## Formation energy, lattice parameter a and band gap for crystals of space group I4mm that contain bromine

Here we look at 7 crystals of space group I4mm that contain bromine. For each one, the table gives the formation energy, lattice parameter a and band gap, calculated with PBEsol using the unnamed code.

```
crystal,formation energy (eV/atom),a (Å),band gap (eV)
Cs2SiI5Br,-1.11,7.95,0.17
Na2SiI5Br,-0.84,7.85,0.18
Cs2InAgBrCl5,-1.42,7.36,0.59
Y2BiSb3Br2O8,-2.08,5.37,0.67
Cs2GePbIBr5,-1.29,8.02,0.86
Ac4Br3ClO4,-3.14,6.01,4.03
Ba4I2BrClF4,-3.14,6.30,4.26
```

- Crystals with a larger band gap mostly have a lower formation energy.
- Here is one case that does not fit: the band gap is 0.18 eV for Na2SiI5Br and 0.17 eV for Cs2SiI5Br, while the formation energy is -0.84 eV/atom for Na2SiI5Br and -1.11 eV/atom for Cs2SiI5Br, so Na2SiI5Br has the higher formation energy of the two.
- On average, the band gap is 2.96 eV for the 3 crystals that contain chlorine and 0.47 eV for the remaining ones.
- The largest band gap belongs to Ba4I2BrClF4 (4.26 eV), and the smallest to Cs2SiI5Br (0.17 eV).

Expect the PBEsol band gaps to be somewhat smaller than measured band gaps.